**Bismuth-doped crystals: change in volume per atom and maximum gap near the Fermi level**

The table lists the change in volume per atom and maximum gap near the Fermi level of 12 bismuth-doped crystals, calculated with r2SCAN in the unnamed code.

```
crystal     crystal structure                      defect  change in volume (%)  max. gap near the Fermi level (eV)
Ga4GeSb2Se              I-42m  Bi-doped, cell of 40 atoms                 0.525                                0.24
InCdSbTe                  R3m  Bi-doped, cell of 28 atoms                 0.668                                0.33
VAg3Te4                 P-43m  Bi-doped, cell of 32 atoms                 0.081                                0.42
IrSnSe                 P2_1/c  Bi-doped, cell of 36 atoms                 0.710                                0.44
SiGe              zinc blende  Bi-doped, cell of 54 atoms                 1.490                                0.53
GeTe                      R3m  Bi-doped, cell of 54 atoms                 1.084                                0.59
GaAs                 wurtzite  Bi-doped, cell of 48 atoms                 1.444                                0.79
Mg2GeO4                spinel  Bi-doped, cell of 56 atoms                 2.900                                2.00
Mg2ZnO3                 P-3m1  Bi-doped, cell of 24 atoms                10.266                                2.16
Mg2ZnCdO4                Amm2  Bi-doped, cell of 32 atoms                 1.089                                2.20
ZrHf2TiO8                 I-4  Bi-doped, cell of 24 atoms                 3.537                                2.57
CaF2                 fluorite  Bi-doped, cell of 24 atoms                 4.263                                5.87
```

There is a general tendency for the maximum gap near the Fermi level to be larger where the change in volume per atom is larger. The tendency does not hold for Bi-doped SiGe and Bi-doped Mg2ZnCdO4. The change in volume per atom of Bi-doped SiGe, 1.490 %, is larger than that of Bi-doped Mg2ZnCdO4, 1.089 %, but its maximum gap near the Fermi level, 0.53 eV, is smaller than the 2.20 eV of Bi-doped Mg2ZnCdO4.

Bi-doped CaF2 has the largest maximum gap near the Fermi level in the table (5.87 eV). The smallest maximum gap near the Fermi level is found for Bi-doped Ga4GeSb2Se (0.24 eV). Among the 3 crystals that contain tellurium, the maximum gap near the Fermi level averages 0.45 eV, and among the others it averages 1.87 eV.